Listed below are 13 sulfur-doped crystals together with their change in volume per atom, substitution energy and distance to the site's neighbours. These quantities were computed with SevenNet-0, and the calculations were run in SevenNet.

| crystal | crystal structure | defect | change in volume (%) | substitution energy (eV) | mean distance to neighbours (Å) |
|---|---|---|---|---|---|
| Sn3N4 | P6_3/m | S-doped, cell of 28 atoms | -1.7 | -0.4 | 2.633 |
| AlGaAsN | R3m | S-doped, cell of 28 atoms | -0.6 | -1.4 | 2.394 |
| Ti6C5N | C2/m | S-doped, cell of 36 atoms | 2.4 | -1.1 | 2.339 |
| Y3SnC | Pm-3m | S-doped, cell of 35 atoms | 2.6 | -2.4 | 2.645 |
| ZrHf3N4 | Pm-3m | S-doped, cell of 32 atoms | 2.6 | 2.2 | 2.434 |
| Ca6PtO8 | Fm-3m | S-doped, cell of 60 atoms | 2.7 | 3.9 | 2.564 |
| Al2InN3 | Cm | S-doped, cell of 36 atoms | 3.1 | 1.7 | 2.312 |
| MgSnN2 | R3m | S-doped, cell of 28 atoms | 3.2 | -1.4 | 2.440 |
| Ge3N4 | P6_3/m | S-doped, cell of 28 atoms | 3.4 | 1.5 | 2.261 |
| Ti4CN3 | Pm-3m | S-doped, cell of 32 atoms | 3.5 | 0.6 | 2.287 |
| CaCuF4 | I4/mcm | S-doped, cell of 24 atoms | 3.5 | 4.1 | 2.087 |
| LiHF2 | R-3m | S-doped, cell of 32 atoms | 6.0 | 5.2 | 1.373 |
| SrSiO3 | cubic perovskite | S-doped, cell of 40 atoms | 7.6 | 4.0 | 2.322 |

Among the crystals in the table, S-doped Y3SnC has the largest distance to the site's neighbours, at 2.645 Å, and S-doped LiHF2 has the smallest distance to the site's neighbours, at 1.373 Å. As a rule, though with some deviations, the crystals whose distance to the site's neighbours is larger are those whose change in volume per atom is smaller. One deviation concerns S-doped Ca6PtO8 and S-doped AlGaAsN. The distance to the site's neighbours is larger for S-doped Ca6PtO8, at 2.564 Å against 2.394 Å, but the change in volume per atom of S-doped Ca6PtO8, 2.7 %, is larger than that of S-doped AlGaAsN, -0.6 %. The 3 crystals that contain tin have a mean distance to the site's neighbours of 2.573 Å, while the remaining crystals have a mean of 2.237 Å.

The defects are neutral, and their energies correspond to the exchange of atoms with the elements in their pure form.